Listed below are 11 crystals that contain lead together with their minimum optical phonon frequency, refractive index and static permittivity. These quantities were computed with PBE, and the calculations were run in VASP 6.6.1.

```
crystal	structure	min. optical phonon at Γ (cm⁻¹)	long-wavelength refractive index	static relative permittivity
Mg3PbF8	Pm-3m	-198	1.6	30
Ba2HfPbO6	Fm-3m	-92	2.3	45
ZrHfPb2O6	R3m	-64	2.4	51
MgPbTeSe	P3m1	30	2.6	10
CdPbTeSe	Pmm2	30	2.9	13
ZnPbS2	P3m1	35	2.7	11
ZrTiPb2O6	Pmm2	45	2.5	145
Sr2TiPbO6	Amm2	54	2.3	48
CdPbF4	R-3m	58	1.8	18
CaTi2PbO6	Pmm2	78	2.3	22
PbF2	fluorite	99	1.8	33
```

The minimum optical phonon frequency ranges from −198 cm⁻¹ for Mg3PbF8 to 99 cm⁻¹ for PbF2. No evident connection between the minimum optical phonon frequency and the refractive index can be discerned in these data. Negative entries in the phonon table represent imaginary frequencies. Such frequencies show that the structure, as given, is not stable.